Listed below are the band gap, ionisation energy and electron affinity of 9 films with (100) faces. All values were obtained from calculations with PBE+D3 in CP2K. Relaxation of the crystal structures had been carried out with PBEsol in advance.

| crystal | crystal structure | film | band gap (eV) | ionisation energy (eV) | electron affinity (eV) |
|---|---|---|---|---|---|
| Sr2Bi(100) | I4/mmm | 5.0 Å | 0.27 | 2.163 | 1.90 |
| HgTe(100) | zinc blende | 11.5 Å | 0.70 | 4.784 | 4.09 |
| BaLiGaP2(100) | I-4m2 | 4.0 Å | 1.00 | 3.647 | 2.64 |
| Ga2O3(100) | C2/m | 17.9 Å | 2.23 | 7.059 | 4.83 |
| GeO2(100) | rutile | 6.6 Å | 2.28 | 8.421 | 6.14 |
| MgSiN2(100) | Pna2_1 | 5.3 Å | 2.43 | 4.925 | 2.49 |
| SnPbOF2(100) | Pmmn | 11.9 Å | 2.53 | 5.882 | 3.35 |
| CdSO4(100) | Pmn2_1 | 6.5 Å | 3.12 | 7.707 | 4.59 |
| SiO2(100) | I4_1/amd | 5.3 Å | 3.97 | 6.779 | 2.81 |

A higher ionisation energy tends to go with a larger electron affinity in this table. SiO2(100) and HgTe(100) run against this tendency. Although SiO2(100) has the higher ionisation energy (6.779 eV, compared with 4.784 eV for HgTe(100)), its electron affinity of 2.81 eV is smaller than the 4.09 eV of HgTe(100). The smallest electron affinity is obtained for Sr2Bi(100), with 1.90 eV, and the largest for GeO2(100), with 6.14 eV.